### Lattice parameter a and density of states near the Fermi level of crystals of the CdI2 type

The following table holds calculated lattice parameter a and density of states near the Fermi level for 10 crystals of the CdI2 type. We run all calculations with PBE in VASP.

| crystal | a (Å) | DOS within 0.2 eV of the Fermi level (states/eV per atom) |
|---|---|---|
| Nb2W | 4.60 | 0.949 |
| Na2F | 3.43 | 0.159 |
| Nb2B | 3.20 | 0.708 |
| Ta2B | 3.18 | 0.746 |
| Nb2N | 3.14 | 0.395 |
| Al2Ge | 2.96 | 0.424 |
| Cu2Hg | 2.95 | 0.303 |
| Ag2Au | 2.94 | 0.276 |
| NiSi2 | 2.88 | 0.299 |
| CoCu2 | 2.52 | 0.760 |

Across the table, lattice parameter a and density of states near the Fermi level vary without a clear pattern between them. A mean lattice parameter a of 3.65 Å holds for the 3 crystals that contain niobium, against 2.98 Å for the remaining ones.

With 3.18 Å and 3.14 Å, Ta2B and Nb2N hardly differ in lattice parameter a. Their densities of states near the Fermi level, 0.746 states/eV per atom and 0.395 states/eV per atom, differ clearly. For lattice parameter a, the values run between 2.52 Å for CoCu2 and 4.60 Å for Nb2W.